# Crystals that contain hafnium: volume per atom, density and minimum direct gap

For 9 crystals that contain hafnium, the table gives volume per atom, density and minimum direct gap as calculated with PBEsol+U in VASP. The mean atomic mass is not a calculated result but follows from the formula.

\begin{tabular}{lrrrrr}
\hline
crystal & structure & volume per atom (Å³) & density (g/cm³) & mean atomic mass (u) & minimum direct gap (eV) \\
\hline
SrHfO3 & I4/mcm & 13.4 & 7.76 & 62.82 & 4.15 \\
BaHfAl2O6 & R32 & 10.7 & 7.24 & 46.58 & 3.23 \\
Ba2HfTiO6 & Fm-3m & 13.6 & 7.28 & 59.70 & 2.70 \\
HfTiPb2O6 & Pmm2 & 13.3 & 9.18 & 73.68 & 2.66 \\
HfTiPb2O6 & I4mm & 13.2 & 9.30 & 73.68 & 2.58 \\
HfTi3O8 & Cmmm & 11.1 & 5.63 & 37.51 & 2.34 \\
HfSnO4 & I4\_1md & 12.3 & 8.11 & 60.20 & 2.23 \\
HfZnCu2S4 & I-42m & 19.1 & 5.44 & 62.40 & 1.58 \\
HfTiSi2O8 & Immm & 9.7 & 5.85 & 34.21 & 1.58 \\
\hline
\end{tabular}

The density ranges from 5.44 g/cm³ for HfZnCu2S4 to 9.30 g/cm³ for HfTiPb2O6 (I4mm). Mean atomic mass and density tend to rise together, with a higher mean atomic mass mostly paired with a higher density.

Exceptions exist. For HfZnCu2S4, the mean atomic mass is 62.40 u and the density 5.44 g/cm³, for BaHfAl2O6 they are 46.58 u and 7.24 g/cm³, so the mean atomic mass of HfZnCu2S4 is higher while its density is lower. HfZnCu2S4 has heavier atoms than BaHfAl2O6 and is still less dense. Each atom of HfZnCu2S4 occupies 19.1 Å³, each atom of BaHfAl2O6 only 10.7 Å³, and this difference in volume decides the density. Similar mean atomic mass does not mean similar density: SrHfO3 and HfZnCu2S4 have 62.82 u and 62.40 u, but 7.76 g/cm³ and 5.44 g/cm³.